### Worked example: Poisson's ratio, Debye temperature, mean nearest-neighbour distance and Young's modulus of crystals that contain copper

For 17 crystals that contain copper, the Poisson's ratio, Debye temperature, mean nearest-neighbour distance and Young's modulus are given in the following table. The values were obtained from calculations with PET-OMat-S in UPET.

```
crystal       structure  Poisson's ratio  elastic Debye temperature (K)  mean nearest-neighbour distance (Å)  Young's modulus (GPa)
NiCu4              C2/m            0.332                            378                                 2.52                  157.1
FeNiCu5Pt          Amm2            0.343                            333                                 2.55                  149.9
AlNiCu             P3m1            0.327                            404                                 2.48                  138.4
Al2CoCu7             Pm            0.346                            354                                 2.51                  121.1
NiCuPdSn           Pmm2            0.381                            264                                 2.69                  100.0
Al4CuRu            R-3m            0.366                            343                                 2.52                   84.5
In2NiCu2Ag3        Amm2            0.373                            224                                 2.74                   73.7
LuInCuAu          F-43m            0.371                            185                                 2.92                   70.8
SrTiCuH6          F-43m            0.322                            384                                 1.93                   58.4
In4CuPd          P4/mmm            0.345                            197                                 2.78                   57.8
YZnCu              Imm2            0.371                            221                                 2.69                   53.7
ZrCu2PbTe4           Pm            0.321                            187                                 2.69                   52.9
La2CuAg          P4/mmm            0.335                            182                                 3.21                   49.7
TiZnCu2Se2S2       Ama2            0.374                            236                                 2.34                   47.3
Mg2AlCuTe4        I-42m            0.317                            209                                 2.68                   44.6
CrCuTe2           P-3m1            0.390                            179                                 2.78                   43.2
Cu3TeSe              Pm            0.418                            163                                 2.53                   33.0
```

- When the crystals are compared in pairs, the one with the higher Debye temperature usually has the smaller mean nearest-neighbour distance.
- An exception to this tendency is formed by In2NiCu2Ag3 and Cu3TeSe. The Debye temperature of In2NiCu2Ag3 is higher (224 K against 163 K), yet its mean nearest-neighbour distance (2.74 Å) is larger than that of Cu3TeSe (2.53 Å).
- The mean nearest-neighbour distance ranges from 1.93 Å for SrTiCuH6 to 3.21 Å for La2CuAg.